## Calculated minimum direct gaps of crystals that contain lutetium

The values of minimum direct gaps in this table are calculated, not measured. They come from HSE06@PBE runs in GPAW for 9 crystals that contain lutetium. The geometries used here come from an earlier relaxation with PBE. The mean atomic mass is not a calculated result. It follows from the formula.

```
crystal    structure  minimum direct gap (eV)  mean atomic mass (u)
Lu4S5O            Cm                    3.320                    88
LaLu2YO6          Pm                    5.312                    67
Lu2TaNbO8         C2                    5.835                    63
LaLuY2O6          Cm                    5.607                    59
LuAlO3      P6_3/mmc                    5.745                    50
LuYGa2O6      P4/mmm                    4.864                    50
LuYAl2O6          R3                    7.083                    41
LuYSi2O7          C2                    6.523                    39
LuAl3O6          R-3                    6.760                    35
```

- The minimum direct gap ranges from 3.320 eV for Lu4S5O to 7.083 eV for LuYAl2O6.
- Sorting by mean atomic mass roughly sorts by minimum direct gap in the opposite direction. The match is not exact.
- Compare Lu2TaNbO8 with LuYGa2O6. The mean atomic mass of Lu2TaNbO8 is higher, at 63 u versus 50 u. Its minimum direct gap, at 5.835 eV versus 4.864 eV, is larger all the same.
- Averaged over the 3 crystals that contain aluminium, the minimum direct gap is 6.529 eV. Averaged over all others, it is 5.244 eV.

Not every crystal here is known to be makeable. Some of them exist only as calculations.